## Maximum atomic spin moment and defect formation energy of point defects in crystals that contain aluminium: calculated values

This table holds calculated maximum atomic spin moment and defect formation energy for 6 point defects in crystals that contain aluminium. The calculations used PBEsol and were run in Quantum ESPRESSO.

| crystal | crystal structure | defect | max. spin moment of an atom (μB) | defect formation energy (eV) |
|---|---|---|---|---|
| AlGaIn2N4 | I-4 | Al vacancy, cell of 31 atoms | 0.48 | 9.5 |
| AlInCu2O4 | R-3m | Al vacancy, cell of 31 atoms | 0.22 | 8.8 |
| AlInCdO4 | R3m | In vacancy, cell of 27 atoms | 0.35 | 8.5 |
| Al2GaInO6 | R3 | In vacancy, cell of 39 atoms | 0.40 | 8.0 |
| Al5GaN6 | P31m | N vacancy (site 3 of 3), cell of 35 atoms | 0.07 | 5.4 |
| Li3Al2GaO6 | C2/m | Li vacancy (site 1 of 2), cell of 35 atoms | 0.10 | 5.0 |

Of the crystals in the table, the Al vacancy in AlGaIn2N4 has the highest defect formation energy, at 9.5 eV, and the Li vacancy in Li3Al2GaO6 has the lowest defect formation energy, at 5.0 eV. Where the defect formation energy is higher, the maximum atomic spin moment is mostly larger too. An exception to this is the Al vacancy in AlInCu2O4. Its defect formation energy (8.8 eV) is higher than that of the In vacancy in Al2GaInO6 (8.0 eV), yet its maximum atomic spin moment (0.22 μB) is smaller than the 0.40 μB of the In vacancy in Al2GaInO6. The defects are neutral, and their energies are for atoms exchanged with the pure elements.